### Calculated estimated Vickers hardness, lattice parameter a, longitudinal speed of sound and band gap of crystals of space group R3m that contain phosphorus

This table shows the estimated Vickers hardness, lattice parameter a, longitudinal speed of sound and band gap of 10 crystals of space group R3m that contain phosphorus. None of the values is measured: all were calculated in the unnamed code with PBE.

```
crystal     estimated Vickers hardness (GPa)  a (Å)  longitudinal speed of sound (km/s)  band gap (eV)
Al2In3P5                                5.48  4.082                               5.516           1.18
Al2Ga3As4P                              6.34  4.026                               5.344           0.73
InBSbP                                  6.69  3.952                               4.971           0.49
Al4SbAsP2                               5.92  4.054                               6.099           0.41
AlIn3As2P2                              4.69  4.212                               4.656           0.28
Ga4SbAsP2                               5.59  4.063                               4.845           0.00
In4SbAsP2                               3.63  4.370                               4.007           0.00
In2AsP                                  4.12  4.292                               4.250           0.00
GaIn3As2P2                              4.63  4.216                               4.451           0.00
In3BAs2P2                               4.16  4.070                               4.480           0.00
```

If we compare the lattice parameter a with the estimated Vickers hardness, we see a general tendency for a larger lattice parameter a to come with a lower estimated Vickers hardness. An exception is AlIn3As2P2. Its lattice parameter a (4.212 Å) is larger than that of In3BAs2P2 (4.070 Å), while its estimated Vickers hardness (4.69 GPa) is higher than that of In3BAs2P2 (4.16 GPa). The series Al4SbAsP2 5.92 GPa, Ga4SbAsP2 5.59 GPa, In4SbAsP2 3.63 GPa differs in a single element, taken further down the same group each time. Along it the estimated Vickers hardness drops at every step.

With PBE, calculated band gaps tend to come out smaller than the measured values.